**Crystals that contain nitrogen: density and elastic constant C13**

I calculated the density and elastic constant C13 of 10 crystals that contain nitrogen with PBE in the unnamed plane-wave code, and the table below lists the results.

| crystal | density (g/cm³) | C13 (GPa) |
|---|---|---|
| MgSiN2 (P3m1) | 3.0 | 63.3 |
| Mg4Si3SnN8 (P3m1) | 3.6 | 68.4 |
| InN (wurtzite) | 6.7 | 75.9 |
| Al3In2N5 (R-3m) | 6.2 | 78.2 |
| YScAlN3 (P3m1) | 4.9 | 86.8 |
| Sc2VN3 (P-3m1) | 4.9 | 115.5 |
| Sc3GaN4 (I4/mmm) | 4.9 | 127.8 |
| InB3N4 (P3m1) | 5.2 | 175.7 |
| NbMoN2 (P3m1) | 8.6 | 186.3 |
| TaW2N3 (P-6m2) | 15.5 | 240.6 |

TaW2N3 has the highest density in the table, 15.5 g/cm³, and MgSiN2 the lowest, 3.0 g/cm³. Crystals with a higher elastic constant C13 mostly have a higher density as well, though not without exceptions. An exception I find is Sc3GaN4, whose elastic constant C13 (127.8 GPa) is higher than that of InN (75.9 GPa) while its density (4.9 g/cm³) is lower than that of InN (6.7 g/cm³). Sc2VN3 and Al3In2N5 likewise break the pattern. Of the two, Sc2VN3 has the higher elastic constant C13, 115.5 GPa against 78.2 GPa for Al3In2N5. Even so, the density I obtained for Sc2VN3, 4.9 g/cm³, is lower than the 6.2 g/cm³ of Al3In2N5.